Values of outward shift of the neighbours, gap between filled and empty levels, maximum shift of a host atom and maximum atomic spin moment calculated for point defects in crystals that contain oxygen

The table lists the calculated outward shift of the neighbours, gap between filled and empty levels, maximum shift of a host atom and maximum atomic spin moment of 7 point defects in crystals that contain oxygen. All values were obtained with PBEsol in GPAW.

| crystal | crystal structure | defect | mean outward shift of neighbours (Å) | gap between filled and empty levels (eV) | max. shift of a host atom (Å) | max. spin moment of an atom (μB) |
|---|---|---|---|---|---|---|
| GeSnO4 | P-42_1m | Sn vacancy, cell of 23 atoms | 0.061 | 0.0 | 0.1 | 0.37 |
| NaCoO2 | P6_3/mmc | Co vacancy, cell of 31 atoms | 0.143 | 0.0 | 0.2 | 0.57 |
| WO3 | ReO3 type | W vacancy, cell of 31 atoms | 0.026 | 0.0 | 0.0 | 0.52 |
| Sr2HfTiO6 | I4/m | Hf vacancy, cell of 39 atoms | 0.054 | 0.0 | 0.2 | 0.26 |
| TiO2 | Pbcn | Ti vacancy, cell of 23 atoms | 0.155 | 0.0 | 0.3 | 0.39 |
| SiO2 | I-42d | Si vacancy, cell of 23 atoms | -0.086 | 0.0 | 0.3 | 0.53 |
| ZrO2 | P4_2/nmc | Zr vacancy, cell of 23 atoms | 0.057 | 0.2 | 0.3 | 0.40 |

With 0.155 Å, the Ti vacancy in TiO2 has the largest outward shift of the neighbours of all crystals in the table, whereas the outward shift of the neighbours of the Si vacancy in SiO2 is smallest, at -0.086 Å. A systematic dependence of the maximum atomic spin moment on the outward shift of the neighbours cannot be identified from these data.